For 16 point defects in crystals that contain aluminium I computed the maximum shift of a host atom and defect formation energy using SevenNet-0+D3(BJ) as implemented in SevenNet. The values are collected below.

```
crystal       crystal structure                                                                       defect  max. shift of a host atom (Å)  defect formation energy (eV)
AlGaInAs3                  Imm2                                                 Ga vacancy, cell of 29 atoms                           0.32                         2.064
Al2SbP                      R3m                          Al vacancy (next to 1 P and 3 Sb), cell of 27 atoms                           0.38                         0.941
CdAl2O4                  spinel                                                 Cd vacancy, cell of 27 atoms                           0.06                         4.893
AlGaCu2O4                  C2/m  H interstitial, +2.4% biaxial strain in the (10-10) plane, cell of 33 atoms                           0.04                         0.598
Al2GaP3                    P3m1                          P vacancy (next to 3 Al and 1 Ga), cell of 23 atoms                           0.71                         3.407
AlGaO3                      R3c                                          Al-on-Ga antisite, cell of 40 atoms                           0.07                        -2.936
YAlO3                      Imma                                                  Y vacancy, cell of 39 atoms                           0.22                        12.198
Sr6AlGaN6                   P-6                                             H interstitial, cell of 29 atoms                           0.31                        -0.692
Al6P5N                     P31m                                             N interstitial, cell of 37 atoms                           0.57                         0.301
YScAl2In2N6                P3m1                                    N vacancy (site 2 of 6), cell of 35 atoms                           0.25                         1.810
AlIn2SbAs2                 P3m1                                          As-on-Sb antisite, cell of 24 atoms                           0.21                        -0.465
MgZnAl2Ga2O8               Imm2                                          Mg-on-Ga antisite, cell of 28 atoms                           0.07                        -0.156
ScAl2GaO6                    R3                                                 Sc vacancy, cell of 39 atoms                           0.18                        12.734
Ba2AlSbO6                P4/mmm                                   O vacancy (next to 2 Sb), cell of 29 atoms                           0.11                         3.889
Sc2AlGaN4                   I-4                                          Ga-on-Al antisite, cell of 32 atoms                           0.06                         1.877
AlGa2InO6                    R3                                    O vacancy (site 1 of 2), cell of 39 atoms                           0.55                         4.390
```

There is no clear tendency linking the defect formation energy to the maximum shift of a host atom among these crystals. Of all entries, the P vacancy in Al2GaP3 comes out with the largest maximum shift of a host atom (0.71 Å), while the H interstitial in AlGaCu2O4 has the smallest (0.04 Å). I get a mean maximum shift of a host atom of 0.55 Å for the 3 crystals that contain phosphorus and 0.19 Å for the remaining ones. The defect energies are for neutral defects, with atoms exchanged with the pure elements.